We consider 13 point defects in crystals that contain platinum. Their maximum atomic spin moment, density of states near the Fermi level and distance to the site's neighbours were computed in VASP 6.6.1 at the PBEsol level and are listed below.

```
crystal     crystal structure                      defect  max. spin moment of an atom (μB)  DOS within 0.4 eV of the Fermi level (states/eV per atom)  mean distance to neighbours (Å)
Fe2CoPt                 P-6m2                      25% Al                              2.54                                                       1.17                           2.6256
Pt                        fcc  Co-doped, cell of 27 atoms                              2.11                                                       1.45                           2.7244
Fe2Ni3Pt3                P4mm                    8.33% Au                              3.05                                                       0.99                           2.6437
CoNi3PdPt3              P-4m2                    16.7% Cu                              1.88                                                       1.28                           2.6643
Co3Ni4Pt               P4/mmm                    6.25% Cu                              1.73                                                       1.23                           2.5460
Fe6CoPt                P4/mmm                    8.33% Mn                              2.65                                                       0.89                           2.5411
Fe5Co4Pt               P4/mmm                    12.5% Ni                              2.81                                                       0.86                           2.5698
Fe2PtRu                P4/mmm  Ag-doped, cell of 32 atoms                              2.58                                                       1.01                           2.6850
FeNiPdPt                 Pmmm                      25% Co                              3.06                                                       0.87                           2.5791
FeNi6Pt                P4/mmm                    8.33% Au                              2.82                                                       1.15                           2.6221
Co4PdPt3                 Cmmm                    8.33% Ni                              1.83                                                       1.19                           2.5657
MnNi6Pt                 Fm-3m  Mg-doped, cell of 32 atoms                              3.42                                                       1.21                           2.5621
Fe6PdPt                P4/mmm                    4.17% Ru                              2.71                                                       1.17                           2.5966
```

The table gives no sign of a clear link between the distance to the site's neighbours and the density of states near the Fermi level. Take Co3Ni4Pt with 6.25% Cu, with a distance to the site's neighbours of 2.5460 Å, and Fe6CoPt with 8.33% Mn, with 2.5411 Å. The two are close. The density of states near the Fermi level, at 1.23 states/eV per atom and 0.89 states/eV per atom, is not.